The table below gives the net spin moments per atom of 14 crystals of three elements, as calculated with PBEsol in GPAW. It should be understood that the mean atomic mass follows from the formula and is not a calculated result.

\begin{tabular}{lrrr}
\hline
crystal & structure & net moment per atom (μB) & mean atomic mass (u) \\
\hline
Li2VSe2 & I222 & 0.49 & 44.6 \\
Cr2MoN3 & P-3m1 & 0.80 & 40.3 \\
Lu2MnS4 & spinel & 0.71 & 76.2 \\
MnIn2O4 & spinel & 0.71 & 49.8 \\
TiNb3Co8 & P3m1 & 0.28 & 66.5 \\
MnSiSb2 & P3m1 & 0.88 & 81.6 \\
Ta2CrC3 & Immm & 0.34 & 75.0 \\
Nb2MnFe & P4/mmm & 0.18 & 74.1 \\
Fe2CoCu & P4/mmm & 1.65 & 58.5 \\
LaCeH6 & R-3m & 0.13 & 35.6 \\
ZrVSe4 & Pc & 0.17 & 76.3 \\
CoMoSi & half-Heusler & 0.18 & 61.0 \\
LiFeS2 & P-3m1 & 0.00 & 31.7 \\
LiFeSe2 & P6\_3mc & 0.25 & 55.2 \\
\hline
\end{tabular}

The values of net spin moment per atom lie between 0.00 μB, found for LiFeS2, and 1.65 μB, found for Fe2CoCu. For the crystals listed, knowledge of the net spin moment per atom gives little indication of the mean atomic mass.